Here we look at 8 crystals of space group P4/mmm that contain oxygen. For each one, the table gives the formation energy and elastic constant C13, calculated with PBE using the unnamed code.

| crystal | formation energy (eV/atom) | C13 (GPa) |
|---|---|---|
| K2TaSbO6 | -2.0564 | 62.5 |
| SrCaGe2O6 | -2.1490 | 98.2 |
| LaTi2AgO6 | -2.7133 | 134.2 |
| SrCaTa2O6 | -2.7990 | 87.2 |
| LaTi2AuO6 | -2.5577 | 142.1 |
| WMoO6 | -1.9885 | 44.8 |
| LiLaTi2O6 | -2.9980 | 123.4 |
| YCd4BiO4 | -1.1661 | 46.1 |

As a general tendency, the formation energy is lower where the elastic constant C13 is higher. LaTi2AuO6 and SrCaTa2O6 go against this. With 142.1 GPa, LaTi2AuO6 has the higher elastic constant C13 (for SrCaTa2O6 it is 87.2 GPa), but the formation energy of LaTi2AuO6, -2.5577 eV/atom, is higher than that of SrCaTa2O6, -2.7990 eV/atom.

The elastic constant C13 runs from 44.8 GPa for WMoO6 up to 142.1 GPa for LaTi2AuO6. On average, the elastic constant C13 is 133.2 GPa for the 3 crystals that contain lanthanum and 67.8 GPa for the remaining ones.